Shear modulus and elastic constant C11 of crystals that contain antimony

This table holds shear modulus and elastic constant C11 for 16 crystals that contain antimony. The values come from PET-OMat-S+D3(BJ) calculations in UPET 0.3.1.

```
crystal	structure	shear modulus (GPa)	C11 (GPa)
LuNiSb	half-Heusler	71.32	215.08
Al4SbAs3	P-43m	34.99	98.10
Al2GaSbP2	P3m1	32.53	112.47
Ga4B2Sb3As3	P3m1	27.18	89.09
Ga3InSb4	P-4m2	25.23	85.85
Ga5InSb6	P3m1	24.90	82.56
SbAsTe2S	R3m	21.49	80.22
GaIn2Sb3	I-4m2	20.53	76.15
InAlSb2	P3m1	20.34	76.51
GaIn2Sb3	P3m1	19.46	74.05
MnBiSbTe4	R3m	18.96	66.09
BiSbS2	P3m1	18.95	81.24
BiSbSeS2	R3m	18.45	81.65
InSb	wurtzite	16.72	61.57
Na2SbNO6	R32	10.07	52.19
BiSbI6	R-3	7.12	25.85
```

The shear modulus ranges from 7.12 GPa for BiSbI6 to 71.32 GPa for LuNiSb. Crystals with a higher shear modulus mostly have a higher elastic constant C11. One exception: GaIn2Sb3 (I-4m2) has a higher shear modulus than BiSbSeS2 (20.53 GPa against 18.45 GPa), while its elastic constant C11 is lower (76.15 GPa against 81.65 GPa). Likewise, InAlSb2 has a higher shear modulus than BiSbS2 (20.34 GPa against 18.95 GPa), while its elastic constant C11 is lower: 76.51 GPa against 81.24 GPa.